### Films that contain arsenic: calculated surface energy and mean nearest-neighbour distance

For 11 films that contain arsenic, the following table gives the surface energy and mean nearest-neighbour distance. These values come from calculations with PET-OMAD-S, carried out in UPET.

```
crystal           crystal structure   film  surface energy (J/m²)  mean nearest-neighbour distance (Å)
TaNbAsP(010)                     Cm  6.7 Å                    2.6                                 2.49
Nb4As3P(010)                     Cm  5.1 Å                    2.5                                 2.50
Ti2AlPt2As(100)              Pmn2_1  7.7 Å                    1.8                                 2.48
CaPd2As2(100)                I4/mmm  6.4 Å                    0.8                                 2.57
AlGa3AsP3(11-20)                R3m  9.7 Å                    0.8                                 2.35
Al5As3P2(010)                    Cm  4.0 Å                    0.7                                 2.34
AlIn4AsP4(11-20)                R3m  8.3 Å                    0.7                                 2.48
Ga3SbAsP(010)                    Cm  8.1 Å                    0.6                                 2.41
AlGa2In2As5(100)               Imm2  4.1 Å                    0.5                                 2.46
Al3AsN2(11-20)                 P3m1  9.8 Å                    0.4                                 1.96
B6AsP2N3(10-10)                P31m  8.7 Å                    0.0                                 1.64
```

Crystals with a higher surface energy tend to have a larger mean nearest-neighbour distance as well, although this is a tendency rather than a strict rule. Compare Al5As3P2(010) with AlGa2In2As5(100): Al5As3P2(010) has the higher surface energy, 0.7 J/m² against 0.5 J/m², while its mean nearest-neighbour distance of 2.34 Å is smaller than the 2.46 Å of AlGa2In2As5(100). The two ends of the table in surface energy are TaNbAsP(010), with 2.6 J/m², and B6AsP2N3(10-10), with 0.0 J/m², the former having the highest surface energy and the latter the lowest surface energy.